### Formation energy and lattice parameter a for a set of crystals of space group P4mm that contain boron

The table lists formation energy and lattice parameter a for 8 crystals of space group P4mm that contain boron. All values were obtained from PBE calculations in the unnamed plane-wave code.

```
crystal      formation energy (eV/atom)  a (Å)
Hf2Co3Pt3B2                      −0.528   3.82
Ta2Pt3Ir3B2                      −0.263   3.89
Ti2Pt3Ir3B2                      −0.426   3.91
Hf2Pt3Ir3B2                      −0.610   3.97
Zr2Pt3Ir3B2                      −0.630   3.97
Hf2Pt3Rh3B2                      −0.679   4.00
Mn2Pt3Ir3B2                      −0.092   4.15
LaB5C                            −0.335   4.17
```

Across the set, formation energy spans −0.679 eV/atom (Hf2Pt3Rh3B2) to −0.092 eV/atom (Mn2Pt3Ir3B2). In this set, formation energy and lattice parameter a appear unrelated. The series Ti2Pt3Ir3B2 −0.426 eV/atom, Zr2Pt3Ir3B2 −0.630 eV/atom, Hf2Pt3Ir3B2 −0.610 eV/atom shows no steady rise or fall of formation energy down the group. Among the 3 crystals that contain hafnium, the mean formation energy is −0.606 eV/atom. For all others it is −0.349 eV/atom.